## Results for films with (110) faces: mean nearest-neighbour distance and work function

The table below gives the mean nearest-neighbour distance and work function of 9 films with (110) faces. All values were calculated with PBEsol in the unnamed plane-wave code.

```
crystal         crystal structure                     film  mean nearest-neighbour distance (Å)  work function (eV)
GeN2(110)                    Pa-3                    5.0 Å                                1.543               5.062
VRu(110)                        –  13 Å, Ru at the surface                                2.517               4.748
TiMo8(110)                 I4/mmm                   13.3 Å                                2.658               4.625
TiWSi2Ge2(110)               F222                    4.1 Å                                2.469               4.287
Hf2TlCd(110)                    –   9 Å, Tl at the surface                                3.015               4.046
Ti2Co(110)                 I4/mmm                   10.4 Å                                2.449               4.045
ZrTiSi4(110)                 F222                    6.4 Å                                2.496               4.039
Li7Sn2(110)                  Cmmm                   11.9 Å                                2.671               3.774
NbVN2(110)                 Cmc2_1                    3.9 Å                                2.002               3.021
```

The work function ranges from 3.021 eV for NbVN2(110) to 5.062 eV for GeN2(110). Sorting the crystals by mean nearest-neighbour distance does not bring the work function into any recognisable order.